**Maximum zone-centre phonon frequency without LO shift and volume per atom for a set of crystals that contain hafnium**

Here you find 8 crystals that contain hafnium with their maximum zone-centre phonon frequency without LO shift and volume per atom, all calculated with MACE-MPA-0 using MACE 0.3.16.

| crystal | max. phonon at Γ, no LO shift (cm⁻¹) | volume per atom (Å³) |
|---|---|---|
| HfTiNb2C4 (C2/m) | 693.57 | 11.40 |
| YHfNO2 (Pmma) | 913.43 | 13.68 |
| HfC (zinc blende) | 383.27 | 15.99 |
| Zr3HfO8 (P-4m2) | 660.06 | 11.65 |
| Zr2HfPb3O9 (Cmmm) | 777.18 | 14.77 |
| Hf2NbN (Cmmm) | 465.89 | 16.44 |
| HfMnCu2S4 (I-42m) | 357.92 | 20.60 |
| ZrHfSiGe (P4/mmm) | 303.85 | 19.69 |

A higher maximum zone-centre phonon frequency without LO shift tends to come with a smaller volume per atom here, although the pattern is not strict. Compare YHfNO2 with HfTiNb2C4: with maximum zone-centre phonon frequency without LO shift values of 913.43 cm⁻¹ and 693.57 cm⁻¹, the maximum zone-centre phonon frequency without LO shift of YHfNO2 is higher. Its volume per atom, however, is larger, at 13.68 Å³ against 11.40 Å³. Averaged over the 3 crystals that contain oxygen, the volume per atom is 13.37 Å³, against 16.82 Å³ for the rest.